Using SIESTA 5.4.2 at the optB88-vdW level, we calculated the density, density of states near the Fermi level and lattice parameter a of 10 crystals of space group I4/mmm. The values are listed below. The mean atomic mass needs no calculation, since it follows from the formula alone.

| crystal | mean atomic mass (u) | density (g/cm³) | DOS within 0.2 eV of the Fermi level (states/eV per atom) | a (Å) |
|---|---|---|---|---|
| ZnSn2Se3 | 89.95 | 5.745 | 0.073 | 4.24 |
| ZrTi2C3 | 37.17 | 5.450 | 0.137 | 3.18 |
| TaGa3 | 97.53 | 9.930 | 0.229 | 3.84 |
| BaRu2As2 | 97.86 | 7.432 | 0.376 | 4.22 |
| TiGa3 | 64.26 | 6.597 | 0.378 | 3.81 |
| ScAg2 | 86.90 | 7.687 | 0.414 | 3.55 |
| BaCu2As2 | 82.85 | 6.534 | 0.459 | 4.28 |
| SrCo2Ge2 | 70.15 | 6.571 | 0.505 | 4.04 |
| PdSn2 | 114.61 | 8.200 | 0.542 | 3.31 |
| BaCr2As2 | 78.23 | 5.961 | 0.730 | 3.99 |

The density of states near the Fermi level ranges from 0.073 states/eV per atom for ZnSn2Se3 to 0.730 states/eV per atom for BaCr2As2. In this table there is no clear relation between the density and the density of states near the Fermi level. Averaged over the 3 crystals that contain barium, the density of states near the Fermi level is 0.522 states/eV per atom. The remaining crystals average 0.325 states/eV per atom.